The following table covers 15 crystals of space group Pmn2_1. It shows their calculated shear modulus, minimum optical phonon frequency and bulk modulus, obtained with MACE-MPA-0 in MACE. One column needs no calculation at all. The mean atomic mass comes straight from the chemical formula.

| crystal | shear modulus (GPa) | min. optical phonon at Γ (cm⁻¹) | bulk modulus (GPa) | mean atomic mass (u) |
|---|---|---|---|---|
| CuAgSb2Se4 | 12 | 16 | 30.7 | 91.35 |
| GaPd2Sb | 31 | 67 | 88.8 | 101.08 |
| GeSn2C | 32 | 60 | 78.2 | 80.52 |
| GaNiPdAs | 36 | 71 | 102.8 | 77.44 |
| ScVAlAs | 45 | 83 | 104.3 | 49.45 |
| CoPdGe2 | 52 | 80 | 132.2 | 77.65 |
| CoPtGe2 | 60 | 62 | 145.2 | 99.82 |
| NiIrGe2 | 61 | 74 | 149.9 | 99.04 |
| CoPdSi2 | 71 | 100 | 172.3 | 55.38 |
| CoIrSiGe | 78 | 86 | 173.1 | 87.97 |
| Ti2Ni2SiGe | 80 | 102 | 160.7 | 52.31 |
| HfTiN | 96 | 63 | 191.2 | 80.12 |
| CoNiB2 | 109 | 162 | 264.0 | 34.81 |
| OsAsP | 132 | 120 | 204.0 | 98.71 |
| FeCoB2 | 156 | 184 | 260.8 | 34.10 |

Most crystals with a higher shear modulus also have a higher bulk modulus. This is a tendency, not a strict rule. Not every pair fits. Compare GeSn2C (shear modulus 32 GPa, bulk modulus 78.2 GPa) with GaPd2Sb (shear modulus 31 GPa, bulk modulus 88.8 GPa). The shear modulus is higher for GeSn2C, and yet the bulk modulus is lower. It helps to look at a subset. Among the crystals, 6 contain cobalt. Their mean bulk modulus is 191.3 GPa, against 123.4 GPa for the remaining ones. The highest bulk modulus in this set belongs to CoNiB2, and the lowest bulk modulus belongs to CuAgSb2Se4. Their values are 264.0 GPa and 30.7 GPa. It is worth remembering that some of these crystals exist only on paper. Calculations of this kind cannot show whether all of them can be made.